The data set covers 8 films that contain copper. For each of them the surface energy, mean nearest-neighbour distance and density of states near the Fermi level were calculated in SIESTA 5.4.2 with WC, and the results are listed in the table.

```
crystal         crystal structure    film  surface energy (J/m²)  mean nearest-neighbour distance (Å)  DOS within 0.2 eV of the Fermi level (states/eV per atom)
NiCu(110)                  P4/mmm   7.0 Å                    2.5                               2.4244                                                      1.691
ZrCuSiP(100)               P4/nmm   5.3 Å                    2.2                               2.4522                                                      0.683
CuO(101)                 P4_2/mmc  10.3 Å                    1.0                               1.8834                                                      0.583
CuAuSn2(10-10)              P-3m1  14.7 Å                    1.0                               2.6511                                                      0.452
Al4CuPt(100)                 I422  12.2 Å                    1.7                               2.5231                                                      0.415
Cu3Sn(100)                   Pmmn   6.4 Å                    1.4                               2.5998                                                      0.380
CuBi(11-20)             NiAs type   8.8 Å                    0.8                               2.6369                                                      0.353
Cu2SnTe3(010)                Imm2  19.3 Å                    0.4                               2.5926                                                      0.127
```

Looking at the surface energy and the density of states near the Fermi level side by side, the two tend to increase together: a higher surface energy mostly comes with a higher density of states near the Fermi level. An example that runs the other way is Al4CuPt(100), whose surface energy of 1.7 J/m² is higher than the 1.0 J/m² of CuO(101), while its density of states near the Fermi level, 0.415 states/eV per atom, is lower than the 0.583 states/eV per atom found for CuO(101).